# Bulk moduli across crystals of two elements

For 14 crystals of two elements I calculated the bulk moduli with PET-OMat-S+D3(BJ), using UPET 0.3.1, and collected the results in the table below. The mean atomic mass isn't a calculated result. It follows directly from the chemical formula.

| crystal | structure | mean atomic mass (u) | bulk modulus (GPa) |
|---|---|---|---|
| ZrO2 | P4_2/nmc | 41.1 | 180.46 |
| SnO2 | Pbcn | 50.2 | 175.13 |
| Cu2S | antifluorite | 53.1 | 128.02 |
| CdO | zinc blende | 64.2 | 97.45 |
| NiO2 | Fd-3m | 30.2 | 94.44 |
| ZnSe | wurtzite | 72.2 | 62.21 |
| MgS | zinc blende | 28.2 | 59.75 |
| GaSb | zinc blende | 95.7 | 48.64 |
| CdP2 | I4_122 | 58.1 | 48.40 |
| HfS3 | P2_1/m | 68.7 | 43.42 |
| InS | C2/m | 73.4 | 37.25 |
| CsF | CsCl type | 76.0 | 27.62 |
| HgSe | Pnma | 139.8 | 22.59 |
| HgS | Pnma | 116.3 | 22.13 |

As a rough rule, crystals with a higher mean atomic mass here tend to have a lower bulk modulus, though not in every case. Cu2S and MgS go against the trend. The mean atomic mass is higher for Cu2S (53.1 u versus 28.2 u), but the bulk modulus of Cu2S (128.02 GPa) is higher than that of MgS (59.75 GPa). Among the 4 crystals that contain oxygen, the mean bulk modulus is 136.87 GPa. The remaining crystals give 50.00 GPa.